## Ionisation energy, electron affinity and band gap of sheets that contain selenium

Using CP2K 2026.2 and rev-vdW-DF2, the ionisation energy, electron affinity and band gap were calculated for 11 sheets that contain selenium, as listed in the table below. The crystal structures were relaxed with PBE+D3(BJ) before these calculations.

```
crystal,form,ionisation energy (eV),electron affinity (eV),band gap (eV)
ZrHfSe4,2 layers,5.67,5.34,0.33
Bi5SbTe8Se,2 layers,4.96,4.50,0.46
BiSbTe2Se,2 layers,5.01,4.53,0.48
ZrHf2Se4S2,2 layers,5.85,5.37,0.48
Hf3Se5S,single layer,5.81,5.12,0.69
ZrHf2Se2S4,2 layers,6.11,5.36,0.75
Hf3Se2S4,single layer,6.10,5.23,0.87
WSe2,4 layers,4.94,3.96,0.99
WMoSe4,2 layers,5.03,3.88,1.15
GaSe,2 layers,5.60,4.24,1.36
InSe,single layer,6.16,4.55,1.61
```

Of all the crystals listed, InSe comes out with the highest ionisation energy (6.16 eV), while WSe2 has the lowest (4.94 eV). A higher ionisation energy tends to come with a larger electron affinity in this table. It does not hold for InSe and ZrHfSe4. Here the crystal with the higher ionisation energy, InSe (6.16 eV against 5.67 eV), is also the one whose electron affinity is smaller (4.55 eV against 5.34 eV). WMoSe4 and Bi5SbTe8Se are a further exception. WMoSe4 has the higher ionisation energy (5.03 eV against 4.96 eV), yet its electron affinity is smaller (3.88 eV against 4.50 eV). On average, the ionisation energy comes to 5.97 eV for the 4 crystals that contain sulfur and to 5.34 eV for the remaining ones.